### A table of static permittivity, effective hole mass and electronic permittivity for crystals that contain hafnium

We look at 7 crystals that contain hafnium in this table. The columns hold the static permittivity, effective hole mass and electronic permittivity. Every value was calculated with VASP 6.6.1 using PBEsol.

```
crystal            static relative permittivity  hole mass (mₑ)  electronic relative permittivity
HfTiO4 (Pmc2_1)                            14.8             3.7                             3.686
HfSi2SnO8 (I-4m2)                          11.8             2.2                             3.975
SrHfO3 (Imma)                              32.2             2.2                             4.435
HfO2 (Pbca)                                17.9             1.7                             4.906
Zr2HfTiO8 (I-42m)                          38.6             1.6                             5.681
ZrHf2TiO8 (I-4)                            42.0             1.6                             5.574
ZrHfN2F2 (P-4m2)                           31.5             1.5                             6.439
```

A rough rule holds in this set. A larger effective hole mass tends to come with a lower electronic permittivity. Treat it as a tendency only.